We calculated the minimum optical phonon frequency, density of states near the Fermi level and elastic constant C12 of 13 crystals that contain lanthanum with PBE in the unnamed code. The results are collected in the table.

\begin{tabular}{lrrr}
\hline
crystal & min. optical phonon at Γ (cm⁻¹) & DOS within 0.2 eV of the Fermi level (states/eV per atom) & C12 (GPa) \\
\hline
La2Pb (P6\_3/mmc) & 20.6 & 1.823 & 41 \\
La2Sn (P6\_3/mmc) & 44.9 & 1.753 & 45 \\
CaLa2CdAg4 (P4/mmm) & 14.3 & 0.802 & 38 \\
La2NiS4 (I4/mmm) & 59.9 & 0.726 & 75 \\
La2TlCdAg4 (P4/mmm) & -30.7 & 0.717 & 51 \\
La2FeCoSi2 (P-4m2) & 96.4 & 0.525 & 54 \\
CaLaAl2O6 (Fm-3m) & -32.6 & 0.501 & 120 \\
LaAl3Pd (I4mm) & 87.3 & 0.500 & 45 \\
LaAg3Si2 (P6/mmm) & 56.4 & 0.483 & 65 \\
LaZnPt2 (P4/mmm) & 53.2 & 0.404 & 87 \\
CaLaFe2O6 (Fm-3m) & -158.4 & 0.340 & 112 \\
KLaNb2O6 (P4/mmm) & 43.2 & 0.297 & 86 \\
CaLaTi2O6 (Fm-3m) & -186.8 & 0.267 & 104 \\
\hline
\end{tabular}

In this set, CaLa2CdAg4 has the lowest elastic constant C12, 38 GPa, and CaLaAl2O6 the highest, 120 GPa. In general, the elastic constant C12 is lower where the density of states near the Fermi level is higher. La2NiS4 does not follow this tendency: its density of states near the Fermi level is higher than that of LaAl3Pd (0.726 states/eV per atom compared with 0.500 states/eV per atom), yet its elastic constant C12 is higher (75 GPa compared with 45 GPa). The comparison of CaLaAl2O6 with KLaNb2O6 likewise departs from the trend: with a higher density of states near the Fermi level of 0.501 states/eV per atom against 0.297 states/eV per atom, CaLaAl2O6 still has a higher elastic constant C12, 120 GPa compared with 86 GPa. Of the crystals in the table, 4 contain oxygen. Their mean elastic constant C12 is 106 GPa, while the others average 56 GPa. For CaLaAl2O6 and LaAl3Pd, the density of states near the Fermi level is 0.501 states/eV per atom and 0.500 states/eV per atom, nearly the same, whereas the elastic constant C12 is 120 GPa and 45 GPa.

The phonon frequencies below follow the usual convention of giving imaginary values as negative numbers. Any such value means the structure is not stable in its present form.